This entry collects surface energy and mean nearest-neighbour distance of 12 films with (100) faces that contain phosphorus. We calculated everything with PET-OMat-S, using UPET.

```
crystal          crystal structure    film  surface energy (J/m²)  mean nearest-neighbour distance (Å)
B3P2N(100)                    Imm2   4.5 Å                    1.4                               1.6579
CaCo2P2(100)                I4/mmm   3.8 Å                    1.3                               2.2298
Ga5AsP3N(100)                 Imm2   5.6 Å                    0.7                               2.2543
YNi2P2(100)                 I4/mmm   3.8 Å                    1.4                               2.3034
KLi2PS4(100)                 I-42m  16.3 Å                    0.2                               2.3038
Al3AsP2(100)                 I-4m2   3.9 Å                    0.7                               2.3285
AlGa2P3(100)                    C2  11.6 Å                    0.8                               2.3607
NiBiP(100)                  Pca2_1   9.0 Å                    0.3                               2.3871
AlGa4As3P2(100)              I-4m2   7.9 Å                    0.6                               2.4069
WP2(100)                      C2/m  11.1 Å                    1.4                               2.4175
AlInAsP(100)                Pmn2_1  10.2 Å                    0.6                               2.4349
Ta2AsP(100)                   Imm2   6.8 Å                    2.3                               2.4944
```

The mean nearest-neighbour distance of Ta2AsP(100) is largest in the table at 2.4944 Å, while that of B3P2N(100) is smallest at 1.6579 Å. Surface energy and mean nearest-neighbour distance look unrelated in this set, at least as far as we can tell from the table.